# Crystals that contain nitrogen and their calculated density, elastic constant C13, formation energy and bulk modulus

Listed below are the density, elastic constant C13, formation energy and bulk modulus of 7 crystals that contain nitrogen, as calculated using WC and the SIESTA code.

| crystal | density (g/cm³) | C13 (GPa) | formation energy (eV/atom) | bulk modulus (GPa) |
|---|---|---|---|---|
| Mg3BN3 (P4/mmm) | 2.736 | 50.93 | -1.0412 | 118.8 |
| YScN2 (P4/mmm) | 5.200 | 88.85 | -2.1394 | 179.3 |
| MgSnN2 (R-3m) | 6.148 | 48.60 | -0.5611 | 158.2 |
| Cd3BN3 (P4/mmm) | 6.943 | 75.69 | 0.0139 | 121.2 |
| MgGeN2 (R-3m) | 5.322 | 44.22 | -0.6265 | 183.2 |
| Sc2GaN3 (I4/mmm) | 5.168 | 131.94 | -1.6588 | 206.0 |
| Ti2N2O (I4/mmm) | 3.300 | 136.19 | -2.2228 | 178.5 |

Among the crystals considered, Ti2N2O has the highest elastic constant C13 (136.19 GPa) and MgGeN2 the lowest (44.22 GPa). As a rule, though not without exceptions, crystals whose formation energy is higher have a lower elastic constant C13. Not all crystals follow this pattern. The formation energy is higher for Cd3BN3 (0.0139 eV/atom) than for MgGeN2 (-0.6265 eV/atom), whereas the elastic constant C13 of Cd3BN3 (75.69 GPa) is higher than that of MgGeN2 (44.22 GPa). The mean elastic constant C13 is 47.92 GPa for the 3 crystals that contain magnesium and 108.17 GPa for the rest of the set.